Table of calculated volume per atom and density for crystals that contain oxygen

Calculations with RPBE+D4, carried out in VASP 6.6.1, provided the volume per atom and density of the 20 crystals that contain oxygen given in the table. The column for the mean atomic mass contains no calculated results, since this quantity is determined by the formula.

| crystal | structure | mean atomic mass (u) | volume per atom (Å³) | density (g/cm³) |
|---|---|---|---|---|
| CO2 | I-42d | 14.67 | 7.72 | 3.2 |
| Al2O3 | R-3 | 20.39 | 8.90 | 3.8 |
| CoO | R-3m | 37.47 | 9.42 | 6.6 |
| MgO2 | Pa-3 | 18.77 | 9.62 | 3.2 |
| FeO | rock salt | 35.92 | 9.85 | 6.1 |
| HfO2 | Pnma | 70.16 | 9.89 | 11.8 |
| MnO2 | P-3m1 | 28.98 | 10.52 | 4.6 |
| HfO2 | fluorite | 70.16 | 10.75 | 10.8 |
| TiO2 | C2/m | 26.62 | 10.95 | 4.0 |
| SnO2 | fluorite | 50.24 | 11.15 | 7.5 |
| SnO2 | Pa-3 | 50.24 | 11.30 | 7.4 |
| HfO2 | P2_1/c | 70.16 | 11.48 | 10.1 |
| SnO2 | rutile | 50.24 | 12.36 | 6.7 |
| KTaO3 | cubic perovskite | 53.61 | 13.07 | 6.8 |
| ZnHgO2 | P4/mmm | 74.49 | 13.08 | 9.5 |
| BaTiO3 | P4mm | 46.64 | 13.36 | 5.8 |
| CdO | rock salt | 64.20 | 13.40 | 8.0 |
| CaO | rock salt | 28.04 | 14.13 | 3.3 |
| WO3 | P4/nmm | 57.96 | 14.18 | 6.8 |
| BaZrO3 | cubic perovskite | 55.31 | 15.11 | 6.1 |

The mean atomic masses and densities in the table are broadly correlated: crystals with a higher mean atomic mass mostly show a higher density. One deviation from the trend is found when BaZrO3 is compared with SnO2 (fluorite): with a higher mean atomic mass (55.31 u against 50.24 u), BaZrO3 nevertheless has a density that is lower (6.1 g/cm³ against 7.5 g/cm³). Although the atoms of BaZrO3 are heavier, BaZrO3 is the less dense of the two, because they take up more room (15.11 Å³ per atom against 11.15 Å³ for SnO2 (fluorite)). A further exception is found for ZnHgO2 and HfO2 (Pnma): ZnHgO2 has the higher mean atomic mass of the two (74.49 u against 70.16 u), yet its density (9.5 g/cm³) is lower than that of HfO2 (Pnma) (11.8 g/cm³). The greater mean atomic mass of ZnHgO2 is outweighed by the larger volume per atom, 13.08 Å³ compared with 9.89 Å³ for HfO2 (Pnma), so that ZnHgO2 is the less dense of the two. Averaged over the 3 crystals that contain hafnium, the density is 10.9 g/cm³. For the other crystals, the average is 5.8 g/cm³.